For 6 films with (0001) faces that contain scandium, the work function and density of states near the Fermi level were calculated with PBEsol, using VASP 6.6.1. The results are collected in the following table.

```json
[
  {"crystal": "Sc2Se2O(0001)", "crystal structure": "–", "film": "7 Å, Se at the surface", "work function (eV)": 4.82, "DOS within 0.2 eV of the Fermi level (states/eV per atom)": 0.7},
  {"crystal": "ScZn3(0001)", "crystal structure": "P6_3/mmc", "film": "8.6 Å", "work function (eV)": 3.98, "DOS within 0.2 eV of the Fermi level (states/eV per atom)": 0.4},
  {"crystal": "Sc(0001)", "crystal structure": "hcp", "film": "15.3 Å", "work function (eV)": 3.54, "DOS within 0.2 eV of the Fermi level (states/eV per atom)": 2.4},
  {"crystal": "Sc2Zr3(0001)", "crystal structure": "–", "film": "13 Å, Sc at the surface", "work function (eV)": 3.89, "DOS within 0.2 eV of the Fermi level (states/eV per atom)": 1.2},
  {"crystal": "Sc2S2O(0001)", "crystal structure": "–", "film": "7 Å, S at the surface", "work function (eV)": 5.64, "DOS within 0.2 eV of the Fermi level (states/eV per atom)": 0.2},
  {"crystal": "LiSc(0001)", "crystal structure": "–", "film": "10 Å, Sc at the surface", "work function (eV)": 3.79, "DOS within 0.2 eV of the Fermi level (states/eV per atom)": 1.4}
]
```

As a tendency, the work function decreased across the table as the density of states near the Fermi level increased. An exception was found in Sc2Se2O(0001) and ScZn3(0001). Although the density of states near the Fermi level was higher for Sc2Se2O(0001) (0.7 states/eV per atom) than for ScZn3(0001) (0.4 states/eV per atom), the work function of Sc2Se2O(0001) was larger: 4.82 eV against 3.98 eV. The values of the work function spanned the range between Sc(0001), with 3.54 eV, and Sc2S2O(0001), with 5.64 eV.